### Computed maximum atomic spin moment, formation energy, density of states near the Fermi level and degree of spin polarisation near the Fermi level for crystals that contain iron

All entries are calculated values: the maximum atomic spin moment, formation energy, density of states near the Fermi level and degree of spin polarisation near the Fermi level of 11 crystals that contain iron, computed with PBEsol using GPAW 26.7.0.

| crystal | max. spin moment of an atom (μB) | formation energy (eV/atom) | DOS within 0.2 eV of the Fermi level (states/eV per atom) | degree of spin polarisation (%) |
|---|---|---|---|---|
| Fe4Co (I4/m) | 2.419 | -0.01 | 0.8 | 23 |
| Fe3Co2Ni3 (P-4m2) | 2.586 | -0.02 | 0.8 | 48 |
| Fe3CoPt3 (Cm) | 2.756 | -0.09 | 1.0 | 47 |
| TiTaFe2 (Heusler) | 0.622 | -0.32 | 0.8 | 64 |
| Fe2CoPtB4 (Pm) | 1.055 | -0.29 | 0.5 | 50 |
| Mn3Fe5 (Im-3m) | 2.034 | 0.08 | 1.2 | 52 |
| Al2Fe3Mo3 (R-3m) | 1.928 | -0.08 | 0.7 | 8 |
| AlFe4Pd2Bi (R3m) | 2.782 | 0.01 | 0.7 | 42 |
| CsFe2SiAs (I4mm) | 1.328 | -0.12 | 0.8 | 67 |
| Ta2FeRu (P4/mmm) | 1.432 | -0.25 | 0.7 | 38 |
| MnFe2Ge (Heusler) | 2.471 | -0.16 | 1.0 | 94 |

A larger maximum atomic spin moment is, for most entries, accompanied by a higher formation energy. The trend does not hold for Fe3CoPt3 and Mn3Fe5. Although the maximum atomic spin moment of Fe3CoPt3, 2.756 μB, is larger than that of Mn3Fe5, 2.034 μB, the formation energy of Fe3CoPt3 (-0.09 eV/atom) is lower than that of Mn3Fe5 (0.08 eV/atom). Among these crystals, AlFe4Pd2Bi has the largest maximum atomic spin moment (2.782 μB) and TiTaFe2 the smallest maximum atomic spin moment (0.622 μB).